## Crystals that contain copper: effective hole mass, effective electron mass and volume per atom

For 13 crystals that contain copper, I calculated the effective hole mass, effective electron mass and volume per atom with HSE06, using the unnamed code. The values are collected below.

| crystal | structure | hole mass (mₑ) | electron mass (mₑ) | volume per atom (Å³) |
|---|---|---|---|---|
| InCuSeS | Cc | 0.4 | 0.117 | 23.1 |
| Cu2HgSiTeSeS2 | Cm | 0.7 | 0.169 | 22.5 |
| Cu2SeC2SN2 | Pm | 0.6 | 0.488 | 19.2 |
| Cu2B2Te3S | C2 | 0.2 | 0.375 | 19.6 |
| Al2Cu2Te3S | C2 | 0.3 | 0.216 | 25.1 |
| InCuSeS | Pm | 0.3 | 0.114 | 23.1 |
| Cu2HgGeTe4 | I-42m | 0.1 | 0.047 | 28.8 |
| Ga3CuAs2Se2 | P-4m2 | 0.2 | 0.079 | 22.6 |
| Cu2HgSiSe4 | I-42m | 0.3 | 0.113 | 22.8 |
| GaCu2BSe4 | I-4 | 0.5 | 0.153 | 19.5 |
| CuInS2 | P-4m2 | 0.4 | 0.150 | 21.5 |
| AlGaCu2SeS3 | P1 | 0.5 | 0.207 | 19.6 |
| InCuTeS | P1 | 0.3 | 0.103 | 25.7 |

At the upper end of the volume per atom values is Cu2HgGeTe4 with 28.8 Å³. At the lower end is Cu2SeC2SN2 with 19.2 Å³. The effective electron mass and the volume per atom broadly move in opposite directions. Crystals with a larger effective electron mass mostly have a smaller volume per atom.

This does not hold for Al2Cu2Te3S and Ga3CuAs2Se2. Although the effective electron mass of Al2Cu2Te3S is larger (0.216 mₑ compared with 0.079 mₑ), its volume per atom is larger (25.1 Å³ compared with 22.6 Å³). For the 5 crystals that contain tellurium, the volume per atom averages 24.3 Å³. The remaining crystals average 21.4 Å³.